## The Poisson's ratio and maximum zone-centre phonon frequency without LO shift of crystals of space group Cmmm that contain oxygen

In this example, SevenNet and SevenNet-0 were used to calculate the Poisson's ratio and maximum zone-centre phonon frequency without LO shift for 11 crystals of space group Cmmm that contain oxygen, and the results are collected in the table below.

| crystal | Poisson's ratio | max. phonon at Γ, no LO shift (cm⁻¹) |
|---|---|---|
| Ba2Br2O | 0.322 | 338.96 |
| La4TeSO4 | 0.372 | 482.66 |
| TaNb3O8 | 0.364 | 600.65 |
| Ta2IrRuO8 | 0.371 | 690.68 |
| YNbO4 | 0.339 | 741.63 |
| LuNbO4 | 0.315 | 743.89 |
| GeSnO4 | 0.287 | 756.72 |
| TiSiO4 | 0.261 | 843.22 |
| Te2SO9 | 0.169 | 849.97 |
| LiTa2AgO6 | 0.276 | 870.78 |
| KLiTa2O6 | 0.212 | 893.57 |

- As a general pattern, the maximum zone-centre phonon frequency without LO shift tends to be lower where the Poisson's ratio is higher. Some crystals may not follow it.
- Exceptions do occur, such as Ta2IrRuO8 compared with Ba2Br2O. With 0.371 against 0.322, Ta2IrRuO8 has the higher Poisson's ratio, but its maximum zone-centre phonon frequency without LO shift (690.68 cm⁻¹) is higher than that of Ba2Br2O (338.96 cm⁻¹).
- The highest Poisson's ratio belongs to La4TeSO4, at 0.372. At the other end sits Te2SO9, whose Poisson's ratio of 0.169 is the lowest in the table.